## Data set of distance to the site's neighbours, change in volume per atom, density of states near the Fermi level and substitution energy for lead-doped crystals

Here you will find calculated values of the distance to the site's neighbours, change in volume per atom, density of states near the Fermi level and substitution energy for 11 lead-doped crystals. The calculations were done with r2SCAN in the unnamed plane-wave code.

| crystal | crystal structure | defect | mean distance to neighbours (Å) | change in volume (%) | DOS within 0.4 eV of the Fermi level (states/eV per atom) | substitution energy (eV) |
|---|---|---|---|---|---|---|
| VO2 | P4_2/mnm | Pb-doped, cell of 24 atoms | 2.15 | 5.39 | 0.349 | 5.58 |
| TaNbC2 | P-6m2 | Pb-doped, cell of 36 atoms | 2.36 | 2.34 | 0.385 | 6.39 |
| HfTi2CN2 | Imm2 | Pb-doped, cell of 30 atoms | 2.36 | 4.09 | 0.338 | 8.33 |
| Hf2Ta2NbC5 | R3m | Pb-doped, cell of 30 atoms | 2.39 | 2.80 | 0.252 | 7.76 |
| NaTiO2 | R3m | Pb-doped, cell of 28 atoms | 2.42 | 8.57 | 0.330 | 5.59 |
| AlCo | CsCl type | Pb-doped, cell of 32 atoms | 2.54 | 3.08 | 0.556 | 4.12 |
| Al3Rh2Ru | P4/mmm | Pb-doped, cell of 24 atoms | 2.67 | 3.39 | 0.257 | 3.62 |
| Ni2Pt2SiGe3 | Pm | Pb-doped, cell of 32 atoms | 2.83 | 3.91 | 0.377 | 4.52 |
| Ti5Sn3 | P6_3/mcm | Pb-doped, cell of 32 atoms | 2.95 | 0.41 | 0.839 | 0.76 |
| Li2Mg | Cmcm | Pb-doped, cell of 36 atoms | 3.13 | -0.94 | 0.419 | -1.41 |
| La5Sb3 | P6_3/mcm | Pb-doped, cell of 32 atoms | 3.54 | 0.52 | 0.954 | 1.21 |

The substitution energy and the distance to the site's neighbours tend to run in opposite directions here: a higher substitution energy usually comes with a smaller distance to the site's neighbours. Pb-doped Hf2Ta2NbC5 and Pb-doped VO2 go against this tendency. The substitution energy of Pb-doped Hf2Ta2NbC5 (7.76 eV) is higher than that of Pb-doped VO2 (5.58 eV), yet its distance to the site's neighbours (2.39 Å) is larger than the distance to the site's neighbours of Pb-doped VO2 (2.15 Å). For the 3 crystals in the table that contain carbon, the distance to the site's neighbours averages 2.37 Å, while the remaining crystals average 2.78 Å. Each defect here is neutral, and its energy is taken relative to the pure elements, with which atoms are exchanged.